**Effective electron mass and minimum direct gap of crystals of four elements**

For 7 crystals of four elements, the effective electron mass and minimum direct gap were calculated with PBE using FLEUR, and the results are collected in the table below. Structural relaxation was done beforehand, with PBE+D3(BJ). The mean atomic mass needs no calculation, since it follows from the formula alone.

```
crystal     structure  electron mass (mₑ)  minimum direct gap (eV)  mean atomic mass (u)
Ca2H2BrCl        P4mm                 0.7                     3.98                    33
LiInNCl           R3m                 0.2                     1.09                    43
YCuCl2F2         P4mm                 0.4                     1.83                    44
ZrHf3Se2S6         Pm                 0.5                     0.65                    81
ScSbTeSe2         R3m                 0.6                     0.61                    90
BiAsTeSe2         R3m                 0.1                     0.42                   114
BiSbTeSe2         R3m                 0.1                     0.35                   123
```

There is a general tendency for the minimum direct gap to rise with the effective electron mass: a larger effective electron mass mostly goes with a larger minimum direct gap. ScSbTeSe2 and LiInNCl go against this tendency. The effective electron mass is larger for ScSbTeSe2 (0.6 mₑ) than for LiInNCl (0.2 mₑ), whereas the minimum direct gap of ScSbTeSe2, 0.61 eV, is smaller than that of LiInNCl, 1.09 eV.